The density, Debye temperature and lattice parameter c in this table belong to 9 crystals of space group I-42d and result from calculations with SevenNet-l3i5+D3(BJ) in SevenNet.

| crystal | density (g/cm³) | elastic Debye temperature (K) | c (Å) |
|---|---|---|---|
| AlAgS2 | 3.952 | 229 | 10.3249 |
| AgGaS2 | 4.706 | 211 | 10.3726 |
| LiGaSe2 | 4.279 | 222 | 10.8446 |
| AlInP2 | 3.712 | 361 | 11.3081 |
| ZnPbP2 | 5.792 | 226 | 11.6739 |
| AlInAs2 | 4.726 | 262 | 11.7793 |
| GaAgTe2 | 5.951 | 131 | 12.0653 |
| InAlSb2 | 5.019 | 181 | 12.6665 |
| AgInTe2 | 5.935 | 133 | 12.8308 |

Of all entries, AlInP2 shows the highest Debye temperature (361 K) and GaAgTe2 the lowest (131 K). In general, a higher density goes with a lower Debye temperature in this table.

ZnPbP2 and AgGaS2 go against the tendency. The density of ZnPbP2 is higher (5.792 g/cm³, compared with 4.706 g/cm³), and still its Debye temperature is higher: 226 K compared with 211 K. If you average the Debye temperature over the 4 crystals that contain silver, you get 176 K. For the remaining crystals you get 250 K.